**Table of work function, density of states near the Fermi level and surface energy for films that contain ruthenium**

We calculated the work function, density of states near the Fermi level and surface energy of 13 films that contain ruthenium with PBE, using GPAW 26.7.0, and list them in the following table.

```json
[
  {"crystal": "IrRu(110)", "crystal structure": "P4/mmm", "film": "7.7 Å", "work function (eV)": 5.24, "DOS within 0.2 eV of the Fermi level (states/eV per atom)": 1.299, "surface energy (J/m²)": 3.044},
  {"crystal": "CoIrRu2(100)", "crystal structure": "I4/mmm", "film": "3.7 Å", "work function (eV)": 5.00, "DOS within 0.2 eV of the Fermi level (states/eV per atom)": 2.027, "surface energy (J/m²)": 2.810},
  {"crystal": "Al3CoCuRu(010)", "crystal structure": "Amm2", "film": "6.2 Å", "work function (eV)": 4.77, "DOS within 0.2 eV of the Fermi level (states/eV per atom)": 0.633, "surface energy (J/m²)": 1.740},
  {"crystal": "RuRe(10-10)", "crystal structure": "P-3m1", "film": "4.8 Å", "work function (eV)": 4.76, "DOS within 0.2 eV of the Fermi level (states/eV per atom)": 1.253, "surface energy (J/m²)": 2.882},
  {"crystal": "AlAgRhRu(110)", "crystal structure": "F-43m", "film": "6.6 Å", "work function (eV)": 4.76, "DOS within 0.2 eV of the Fermi level (states/eV per atom)": 1.270, "surface energy (J/m²)": 1.573},
  {"crystal": "IrRuSi4(11-20)", "crystal structure": "R-3m", "film": "4.0 Å", "work function (eV)": 4.72, "DOS within 0.2 eV of the Fermi level (states/eV per atom)": 0.623, "surface energy (J/m²)": 1.187},
  {"crystal": "Al2CuRu(110)", "crystal structure": "Cmme", "film": "8.7 Å", "work function (eV)": 4.64, "DOS within 0.2 eV of the Fermi level (states/eV per atom)": 0.521, "surface energy (J/m²)": 1.614},
  {"crystal": "RuO2(001)", "crystal structure": "rutile", "film": "4.7 Å", "work function (eV)": 4.50, "DOS within 0.2 eV of the Fermi level (states/eV per atom)": 0.727, "surface energy (J/m²)": 1.929},
  {"crystal": "Ru2SbP(010)", "crystal structure": "Pmn2_1", "film": "19.4 Å", "work function (eV)": 4.34, "DOS within 0.2 eV of the Fermi level (states/eV per atom)": 0.716, "surface energy (J/m²)": 1.483},
  {"crystal": "Al4CuRu(100)", "crystal structure": "I422", "film": "9.0 Å", "work function (eV)": 4.29, "DOS within 0.2 eV of the Fermi level (states/eV per atom)": 0.572, "surface energy (J/m²)": 1.588},
  {"crystal": "Al4CoRu(11-20)", "crystal structure": "R-3m", "film": "4.1 Å", "work function (eV)": 4.23, "DOS within 0.2 eV of the Fermi level (states/eV per atom)": 0.594, "surface energy (J/m²)": 1.451},
  {"crystal": "LaRuSi3(100)", "crystal structure": "I4mm", "film": "4.3 Å", "work function (eV)": 4.10, "DOS within 0.2 eV of the Fermi level (states/eV per atom)": 0.637, "surface energy (J/m²)": 1.312},
  {"crystal": "Mg3Ru2(001)", "crystal structure": "P4_132", "film": "7.0 Å", "work function (eV)": 3.81, "DOS within 0.2 eV of the Fermi level (states/eV per atom)": 0.538, "surface energy (J/m²)": 1.379}
]
```

IrRuSi4(11-20) sits at the bottom of the surface energy range with 1.187 J/m², and IrRu(110) at the top with 3.044 J/m². Crystals with a higher surface energy tend to have a larger work function as well.

Compared with IrRuSi4(11-20), Al4CuRu(100) has a higher surface energy (1.588 J/m² versus 1.187 J/m²) and yet a smaller work function (4.29 eV versus 4.72 eV). Grouping the crystals by whether they contain iridium gives a mean surface energy of 2.347 J/m² for the 3 that do and 1.695 J/m² for the others.